Films that contain gadolinium: calculated band gap and maximum atomic spin moment

Using VASP at the r2SCAN level, we calculated the band gap and maximum atomic spin moment of 6 films that contain gadolinium. The results are tabulated below. Structural relaxation was carried out separately, using PBEsol, before the properties were calculated.

```
crystal             crystal structure                    film  band gap (eV)  max. spin moment of an atom (μB)
Gd10Y5Au3Te12(001)                  –  9 Å, Gd at the surface            0.0                              6.91
GdP(001)                            –  8 Å, Gd at the surface            0.0                              6.79
La2GdP3(001)                        –  8 Å, La at the surface            0.0                              6.79
KGdS2(11-20)                     R-3m                   6.1 Å            1.9                              6.77
GdCl3(0001)                    P6_3/m                   6.1 Å            2.8                              6.77
Gd2O3(0001)                     P-3m1                   5.8 Å            3.8                              6.75
```

Of the crystals listed, Gd10Y5Au3Te12(001) has the largest maximum atomic spin moment (6.91 μB) and Gd2O3(0001) the smallest (6.75 μB). The band gap and the maximum atomic spin moment broadly move in opposite directions: crystals with a larger band gap mostly show a smaller maximum atomic spin moment.